CP2K 2026.2 was used with PBE to calculate the net spin moments per atom of 15 crystals of three elements. The table gives the results. Before these calculations, the structures had been relaxed with PBEsol. The mean atomic mass comes from the formula alone. No calculation is needed for it.

```
crystal     structure  mean atomic mass (u)  net moment per atom (μB)
CdCoO2          P-4m2                  50.8                       0.0
MnCd2S3         I-4m2                  62.7                       0.0
Ti2Te2O         P-6m2                  73.4                       0.0
MnZnAs         P4/nmm                  65.1                       0.0
CuSeO4           Cmcm                  34.4                       0.2
TaFe2B4          Immm                  48.0                       0.3
NbVO4           I-4m2                  34.6                       0.3
VMoSi    half-Heusler                  58.3                       0.4
MnW2B2         P4/mbm                  88.8                       0.4
InFeMo           I4mm                  88.9                       0.5
NbMnB2           Amm2                  42.4                       0.5
MnPtTe2          Pmma                 126.3                       0.8
MnFe4W         P6_3mc                  77.0                       1.2
MnCo2Ge       Heusler                  61.4                       1.3
Fe2PbO4          Ama2                  54.7                       1.4
```

Split the table in two. The 4 crystals that contain iron average 0.8 μB in net spin moment per atom. The others average 0.4 μB. No clear trend links the mean atomic mass to the net spin moment per atom in these crystals.